Computed lattice parameter b and maximum zone-centre phonon frequency without LO shift for a set of crystals of space group Pm that contain nitrogen

For 12 crystals of space group Pm that contain nitrogen, the table gives the lattice parameter b and maximum zone-centre phonon frequency without LO shift as calculated with PET-OMat-S+D3(BJ). The calculations were run in UPET. No calculation is involved in the mean atomic mass, which is obtained from the formula.

```
crystal     mean atomic mass (u)  b (Å)  max. phonon at Γ, no LO shift (cm⁻¹)
V3B3N8                      21.2  2.775                                1318.5
Y2Al3B3N8                   25.2  3.061                                1110.9
B3As3N8                     26.4  2.799                                1230.0
Si5SnN8                     26.5  2.987                                1065.1
AlGa2BN4                    29.2  3.022                                 932.3
HfSi5N8                     30.8  2.987                                1097.5
Nb3Al3N8                    33.7  3.331                                 943.4
Ta3B3N8                     49.1  2.976                                1335.0
AlGa3In4N8                  50.5  3.350                                 735.9
GeSn2N4                     52.3  3.315                                 812.7
Ta3Al3N8                    52.6  3.333                                 935.6
GeSn5N8                     55.6  3.378                                 794.5
```

The highest maximum zone-centre phonon frequency without LO shift in the table belongs to Ta3B3N8 (1335.0 cm⁻¹), and the lowest to AlGa3In4N8 (735.9 cm⁻¹). Across most of the table, the crystals with a larger lattice parameter b are the ones with a lower maximum zone-centre phonon frequency without LO shift. One exception is Y2Al3B3N8 compared with Si5SnN8: its lattice parameter b is larger, 3.061 Å against 2.987 Å, but its maximum zone-centre phonon frequency without LO shift of 1110.9 cm⁻¹ is higher than the 1065.1 cm⁻¹ of Si5SnN8.